### Table of density of states near the Fermi level and degree of spin polarisation near the Fermi level for crystals that contain strontium

The table below lists density of states near the Fermi level and degree of spin polarisation near the Fermi level for 13 crystals that contain strontium. All values were calculated with PBEsol in SIESTA. Before these calculations, the structures were relaxed with PBE.

| crystal | DOS within 0.2 eV of the Fermi level (states/eV per atom) | degree of spin polarisation (%) |
|---|---|---|
| Sr2RuSnO6 (C2/m) | 0.5 | 99 |
| Sr2RuSnO6 (I4/m) | 0.4 | 99 |
| Sr2ZrRuO6 (C2/m) | 0.3 | 95 |
| Sr2HfRuO6 (I4/m) | 0.3 | 94 |
| Sr2MgReO6 (Fm-3m) | 0.4 | 58 |
| Sr2TiRuO6 (I4/m) | 0.3 | 51 |
| SrCoCO2 (P4/mmm) | 0.7 | 50 |
| SrRuO3 (I4/mcm) | 0.5 | 22 |
| Sr2VMnO6 (P4/mmm) | 0.2 | 21 |
| Sr2TiRuO6 (P4/mmm) | 0.4 | 21 |
| SrMnPb2 (I4/mmm) | 0.8 | 13 |
| BaSrRu2O6 (Fm-3m) | 0.6 | 13 |
| SrFeCO2 (P4/mmm) | 0.3 | 4 |

In this set, the density of states near the Fermi level doesn't follow the degree of spin polarisation near the Fermi level in any clear direction. The mean degree of spin polarisation near the Fermi level is 62 % for the 8 crystals that contain ruthenium. It is 29 % for all others. With 51 % and 50 %, Sr2TiRuO6 (I4/m) and SrCoCO2 are close in degree of spin polarisation near the Fermi level. In density of states near the Fermi level they are not, at 0.3 states/eV per atom against 0.7 states/eV per atom.